For 14 crystals of space group Cm that contain selenium the table gives mean nearest-neighbour distance, maximum zone-centre phonon frequency without LO shift and formation energy. The numbers were calculated with PET-MAD-S 1.6, run in UPET.

\begin{tabular}{lrrr}
\hline
crystal & mean nearest-neighbour distance (Å) & max. phonon at Γ, no LO shift (cm⁻¹) & formation energy (eV/atom) \\
\hline
ZnAg2SnSe3S & 2.453 & 295 & -0.4475 \\
Mg2Cd3Te3Se2 & 2.684 & 282 & -0.8933 \\
LuTa2BiSe8 & 2.548 & 298 & -0.7838 \\
Sn2Sb2Se5 & 2.745 & 177 & -0.3058 \\
Sn4TeSe2S5 & 2.638 & 308 & -0.4290 \\
MgCd2HgSe4 & 2.617 & 285 & -0.8091 \\
Sn2Pb3Te4Se & 3.080 & 118 & -0.4482 \\
Na2HgSiTeSe3 & 2.515 & 436 & -0.7152 \\
CuAgSnSe3 & 2.468 & 230 & -0.3125 \\
ZnAu2SnSe3S & 2.423 & 336 & -0.3007 \\
Hg10TeSe8S & 2.665 & 230 & -0.2461 \\
Ge4Sn3Te6Se & 2.856 & 179 & -0.1514 \\
Cd2HgSeS2 & 2.567 & 279 & -0.6100 \\
Sn4Se5S3 & 2.644 & 304 & -0.4519 \\
\hline
\end{tabular}

As the maximum zone-centre phonon frequency without LO shift goes up, the mean nearest-neighbour distance mostly goes down. Take Sn4Se5S3 and CuAgSnSe3: the maximum zone-centre phonon frequency without LO shift is higher for Sn4Se5S3 (304 cm⁻¹ against 230 cm⁻¹), but the mean nearest-neighbour distance is larger (2.644 Å against 2.468 Å). Na2HgSiTeSe3 has the highest maximum zone-centre phonon frequency without LO shift in the table, 436 cm⁻¹, while Sn2Pb3Te4Se has the lowest, 118 cm⁻¹.

Whether all of these crystals can be made is not something these calculations show. Some exist only on paper so far.